Crystals that contain cadmium: band gaps

The band gaps of 8 crystals that contain cadmium were calculated with HSE06 in VASP and are gathered in the table that follows. Before these calculations, each structure was relaxed with PBEsol. Unlike the other columns, the mean atomic mass comes from the formula alone and not from the calculations.

| crystal | structure | mean atomic mass (u) | band gap (eV) |
|---|---|---|---|
| Mg4CdO5 | Immm | 29.0 | 3.914 |
| MgCdO2 | P3m1 | 42.2 | 2.237 |
| MgCdAsCl | P3m1 | 61.8 | 0.355 |
| MgCdSe2 | P3m1 | 73.7 | 2.410 |
| Cd2AsBr | P3m1 | 94.9 | 0.000 |
| Zn3CdTe3Se | Pmm2 | 96.3 | 1.955 |
| CdSnSe2 | R3m | 97.3 | 1.169 |
| Cd3Te2Se | I4/mmm | 111.9 | 0.000 |

Taking only the 4 crystals that contain magnesium, the band gap averages 2.229 eV, whereas the others average 0.781 eV. Sorting the table by band gap shows the mean atomic mass changing in the opposite direction in most cases, if not in all. Not every pair follows it, however. For Zn3CdTe3Se the band gap is 1.955 eV and for MgCdAsCl it is 0.355 eV, so Zn3CdTe3Se has the larger band gap, but its mean atomic mass of 96.3 u is higher than the 61.8 u found for MgCdAsCl.